Here we give the density of states near the Fermi level and work function of 13 films that contain antimony. The values come from PBE calculations in GPAW. The atomic positions and cells had been relaxed with PBEsol before these runs.

| crystal | crystal structure | film | DOS within 0.2 eV of the Fermi level (states/eV per atom) | work function (eV) |
|---|---|---|---|---|
| AgSbTe2(11-20) | R-3m | 8.6 Å | 0.174 | 4.313 |
| InSb(100) | – | 12 Å, Sb at the surface | 0.402 | 4.340 |
| Sc2GaPd2Sb(110) | – | 9 Å, Ga at the surface | 0.552 | 3.486 |
| Al5Sb2P3(110) | – | 10 Å, Sb at the surface | 0.094 | 4.306 |
| Sc2TaPd2Sb(110) | – | 9 Å, Ta at the surface | 0.793 | 3.813 |
| NbGeSb(100) | P4/nmm | 9.2 Å | 0.657 | 4.362 |
| B3SbP2(110) | – | 10 Å, Sb at the surface | 0.170 | 3.814 |
| VGe2Sb(11-20) | R3m | 5.4 Å | 0.489 | 4.185 |
| AuSbTe2(11-20) | R3m | 8.3 Å | 0.581 | 4.718 |
| Sc2CdPd2Sb(110) | – | 9 Å, Cd at the surface | 0.541 | 3.880 |
| InCo2Sb(100) | C2/m | 18.1 Å | 0.882 | 3.988 |
| LiSnSb(100) | Cmc2_1 | 4.3 Å | 0.437 | 3.581 |
| In2AuSb3(010) | Imm2 | 20.9 Å | 0.505 | 4.570 |

No clear pattern connects the work function with the density of states near the Fermi level in this table. The density of states near the Fermi level is highest for InCo2Sb(100) (0.882 states/eV per atom) and lowest for Al5Sb2P3(110) (0.094 states/eV per atom). Compare Sc2TaPd2Sb(110) with B3SbP2(110). Their work function is close, 3.813 eV and 3.814 eV. But the density of states near the Fermi level is 0.793 states/eV per atom for Sc2TaPd2Sb(110) and 0.170 states/eV per atom for B3SbP2(110).